# Comparing crystals that contain germanium by band gap and volume per atom

Using VASP 6.6.1 and MS1, we calculated the band gap and volume per atom for 19 crystals that contain germanium, and the table shows the results. The average atomic mass comes from the chemical formula rather than from the calculations.

```
crystal     structure  band gap (eV)  volume per atom (Å³)  mean atomic mass (u)
MgGeN2          I-42d            3.1                11.683                  31.2
Si3GeSn2N8         Cc            2.3                12.749                  36.2
SiGeN2O          P2_1            4.4                12.824                  28.9
GeO2             Pa-3            1.5                 8.705                  34.9
TaGe        rock salt            0.0                17.462                 126.8
GeSnAs2         I-42d            0.0                24.978                  85.3
Si3GeN4O2          P1            4.9                12.396                  24.5
Sc2Ge2O7         C2/m            4.9                12.662                  31.6
GeSn            P-6m2            0.0                29.155                  95.7
Ir3Ge          I4/mcm            0.0                13.915                 162.3
Si3Ge3N8           Cc            3.8                11.412                  29.6
Zr2HfGeS8        C222            0.9                24.484                  57.5
Ca3GeO          Pm-3m            0.3                21.558                  41.8
Cd2SiGeP4         I-4            1.8                21.964                  56.2
Ti3GeO8          Pmmm            1.9                10.304                  28.7
Pd3Ge          I4/mcm            0.0                14.558                  98.0
Al2GeSe         I-42d            1.7                23.903                  51.4
GeSn3O8          Pmmm            1.2                11.606                  46.4
Ge2N2O         Cmc2_1            3.3                13.739                  37.9
```

Of all the crystals here, GeSn has the largest volume per atom (29.155 Å³) and GeO2 the smallest (8.705 Å³). Look down the table and a trend appears: crystals whose volume per atom is larger usually have a mean atomic mass that is higher. Compare SiGeN2O with GeSn3O8. SiGeN2O has a larger volume per atom, 12.824 Å³ against 11.606 Å³, and still its mean atomic mass, at 28.9 u, is lower than that of GeSn3O8, at 46.4 u. Ir3Ge and Ge2N2O have nearly the same volume per atom, 13.915 Å³ and 13.739 Å³, but clearly different mean atomic masses: 162.3 u against 37.9 u. On average, the volume per atom is 12.974 Å³ for the 8 crystals that contain oxygen and 18.751 Å³ for the others.